For 7 crystals with the wurtzite structure I calculated minimum direct gaps with revPBE+D3(BJ). The runs were done in Quantum ESPRESSO, and the results are in the table. All calculations use structures relaxed previously with PBE. The average atomic mass column is taken from the chemical formula, not computed.

\begin{tabular}{lrr}
\hline
crystal & minimum direct gap (eV) & mean atomic mass (u) \\
\hline
SiC & 4.0 & 20.05 \\
AlN & 4.1 & 20.49 \\
AlP & 2.4 & 28.98 \\
AlAs & 1.7 & 50.95 \\
ZnSe & 1.3 & 72.18 \\
CdS & 1.3 & 72.23 \\
AlSb & 1.0 & 74.37 \\
\hline
\end{tabular}

The largest minimum direct gap in the table belongs to AlN (4.1 eV), the smallest to AlSb (1.0 eV). In most cases, the crystal with the higher mean atomic mass has the smaller minimum direct gap. Compare AlN with SiC: mean atomic mass 20.49 u against 20.05 u, so AlN has the higher mean atomic mass. Its minimum direct gap, 4.1 eV, is still larger than the 4.0 eV of SiC. Minimum direct gap decreases steadily down the group: AlN 4.1 eV, AlP 2.4 eV, AlAs 1.7 eV, AlSb 1.0 eV.